The volume per atom, band gap on the k-point mesh and net spin moment per atom of crystals of space group R32

The table below lists the volume per atom, band gap on the k-point mesh and net spin moment per atom of 7 crystals of space group R32, which I calculated with PBE+U in VASP. Zero stands for any gap under 0.1 eV.

| crystal | volume per atom (Å³) | gap on the k-point mesh (eV) | net moment per atom (μB) |
|---|---|---|---|
| Gd2Al15Ga3Pd6 | 17.98 | 0.0 | 0.00 |
| ScMn3B4O12 | 10.14 | 0.0 | 0.60 |
| GdAl3B4O12 | 9.33 | 5.3 | 0.35 |
| Ca7MnPt2O12 | 12.93 | 2.2 | 0.23 |
| Ca6Mn3FeO12 | 12.05 | 1.6 | 0.23 |
| Sr7FeIr2O12 | 14.60 | 0.0 | 0.18 |
| Sr6Cr2Rh3O15 | 13.98 | 0.0 | 0.12 |

Where the net spin moment per atom is larger, the volume per atom is mostly smaller. I would point to ScMn3B4O12 and GdAl3B4O12 as a case that goes against this. Although ScMn3B4O12 has the larger net spin moment per atom (0.60 μB, compared with 0.35 μB), its volume per atom (10.14 Å³) is larger than that of GdAl3B4O12 (9.33 Å³). I find the largest net spin moment per atom for ScMn3B4O12, at 0.60 μB, and the smallest for Gd2Al15Ga3Pd6, at 0.00 μB. Among the 3 crystals that contain manganese, the net spin moment per atom averages 0.35 μB. Among the others it averages 0.16 μB. These calculations do not tell me whether all of these crystals can be made, and some of them exist only on paper.